Calculated elastic constant C33 and volume per atom of crystals that contain rhodium

The table below lists elastic constant C33 and volume per atom for 9 crystals that contain rhodium. All values were calculated with PET-OMat-S in UPET 0.3.1.

```json
[
  {"crystal": "TaRhRu2", "structure": "P4/mmm", "C33 (GPa)": 337.8, "volume per atom (Å³)": 14.8},
  {"crystal": "Fe2NiRh", "structure": "P4/mmm", "C33 (GPa)": 262.9, "volume per atom (Å³)": 12.5},
  {"crystal": "TaCuRhRu", "structure": "P4mm", "C33 (GPa)": 344.1, "volume per atom (Å³)": 14.5},
  {"crystal": "Ni4Rh", "structure": "R-3m", "C33 (GPa)": 384.4, "volume per atom (Å³)": 11.6},
  {"crystal": "AlRh", "structure": "NiAs type", "C33 (GPa)": 315.9, "volume per atom (Å³)": 14.2},
  {"crystal": "NaRhGe3", "structure": "I4mm", "C33 (GPa)": 109.3, "volume per atom (Å³)": 19.9},
  {"crystal": "AuRhPb4", "structure": "I422", "C33 (GPa)": 91.1, "volume per atom (Å³)": 24.7},
  {"crystal": "Ti3NiRh2", "structure": "P-3m1", "C33 (GPa)": 240.3, "volume per atom (Å³)": 14.6},
  {"crystal": "LaGa3Rh", "structure": "I4mm", "C33 (GPa)": 123.3, "volume per atom (Å³)": 20.2}
]
```

Crystals with a higher elastic constant C33 tend to have a smaller volume per atom. For TaRhRu2 and Fe2NiRh the pattern is reversed: TaRhRu2 leads in elastic constant C33 (337.8 GPa against 262.9 GPa), yet its volume per atom is larger (14.8 Å³ against 12.5 Å³). Ni4Rh shows the highest elastic constant C33 in the table, at 384.4 GPa, while AuRhPb4 shows the lowest, at 91.1 GPa.